### Extinction coefficient at 589 nm, refractive index at 589 nm and refractive index at 193 nm across a set of crystals that contain silver

This table covers 12 crystals that contain silver. For each crystal it gives extinction coefficient at 589 nm, refractive index at 589 nm and refractive index at 193 nm. The values come from PBEsol calculations run in VASP 6.6.1.

| crystal | structure | extinction coefficient at 589 nm | refractive index at 589 nm | refractive index at 193 nm |
|---|---|---|---|---|
| AgAuSn8 | C222 | 5.9 | 2.610 | 0.5 |
| In8AgAu | C222 | 5.7 | 1.332 | 0.4 |
| Ag4TeSe3S2 | Cm | 3.5 | 2.646 | 1.2 |
| Ag4TeSeS4 | Cm | 3.0 | 2.898 | 1.3 |
| Mg2Ag4GeSnSe8 | C2 | 0.9 | 2.466 | 1.9 |
| ZrZnAg2Se4 | I-42m | 0.7 | 4.076 | 1.9 |
| CaAg2S2 | P-3m1 | 0.3 | 2.985 | 2.0 |
| AlAgS2 | Amm2 | 0.3 | 2.866 | 2.4 |
| CaAg2SiS4 | I222 | 0.2 | 3.253 | 2.1 |
| Ca2AgAu3Si2S8 | P2 | 0.1 | 3.177 | 2.1 |
| ScAgS2 | I-42d | 0.1 | 3.386 | 1.8 |
| Mg2GaAgS4 | I-42m | 0.0 | 2.688 | 2.6 |

The refractive index at 193 nm is highest for Mg2GaAgS4 (2.6) and lowest for In8AgAu (0.4). In this table, a higher extinction coefficient at 589 nm tends to go with a lower refractive index at 193 nm. The tendency has exceptions. Compare CaAg2S2 with ScAgS2. The extinction coefficient at 589 nm is 0.3 for CaAg2S2 and 0.1 for ScAgS2, so it is higher for CaAg2S2. The refractive index at 193 nm is 2.0 for CaAg2S2 and 1.8 for ScAgS2, which is higher for CaAg2S2. Consider the 3 crystals that contain gold. Their refractive index at 193 nm averages 1.0. The remaining crystals average 1.9.